# Minimum direct gaps computed for a set of crystals that contain indium

The values of minimum direct gaps shown here for 8 crystals that contain indium were obtained from calculations with AK13, run in VASP. Before these calculations, all structures were relaxed with PBEsol. The mean atomic mass depends only on the formula of a crystal and is therefore not part of the calculated results.

| crystal | mean atomic mass (u) | minimum direct gap (eV) |
|---|---|---|
| InTlTe2 (I4/mcm) | 143.6 | 1.243 |
| RbInTe2 (I4/mcm) | 113.9 | 2.031 |
| In2Au2Te3S (C2) | 129.8 | 0.637 |
| KInTe2 (I4/mcm) | 102.3 | 1.875 |
| AlInS2 (C2/c) | 51.5 | 1.211 |
| In2Cu2Te3S (C2) | 96.4 | 0.775 |
| NaInTe2 (I4/mcm) | 98.3 | 1.538 |
| AlInSe2 (C2/c) | 74.9 | 0.829 |

Among these crystals, RbInTe2 has the largest minimum direct gap, 2.031 eV, and In2Au2Te3S has the smallest, 0.637 eV. Knowing the mean atomic mass of a crystal in this set says little about its minimum direct gap. Among the 3 crystals that contain sulfur, the minimum direct gap averages 0.874 eV. For the remaining crystals, the average is 1.503 eV.